### Calculated density, minimum optical phonon frequency, elastic constant C12 and volume per atom of crystals of space group P-43m

Calculated density, minimum optical phonon frequency, elastic constant C12 and volume per atom for 14 crystals of space group P-43m. Method: r2SCAN. Code: unnamed code.

```
crystal	density (g/cm³)	min. optical phonon at Γ (cm⁻¹)	C12 (GPa)	volume per atom (Å³)
NbAu3Se4	7.5	28.2	17.2	27.8
Na3CuBr4	3.0	34.2	18.9	31.2
In4Sb3P	5.4	44.6	36.8	32.6
Fe7RhRe4Si4	11.5	53.9	252.2	12.2
Si3Sn5	4.8	56.5	39.1	29.1
GePb4C3	8.9	58.2	53.6	21.8
Al4Sb3As	4.1	75.6	43.4	27.7
Sn5C3	6.4	76.7	68.5	20.3
Al4SbAs3	3.9	91.1	50.6	24.4
GeSn4C3	6.4	97.4	72.7	18.9
Si5Ge3	3.5	108.8	54.6	21.0
Nb4GeC3	6.1	119.0	134.2	16.3
Ga4PN3	5.5	157.9	114.7	13.4
Ge3C5	5.7	232.1	121.9	10.2
```

Where the volume per atom is larger, the elastic constant C12 is mostly lower. One case that does not fit: In4Sb3P against NbAu3Se4. The volume per atom of In4Sb3P is larger (32.6 Å³ against 27.8 Å³). Its elastic constant C12 is higher (36.8 GPa against 17.2 GPa). For elastic constant C12, Fe7RhRe4Si4 is at the top with 252.2 GPa and NbAu3Se4 at the bottom with 17.2 GPa.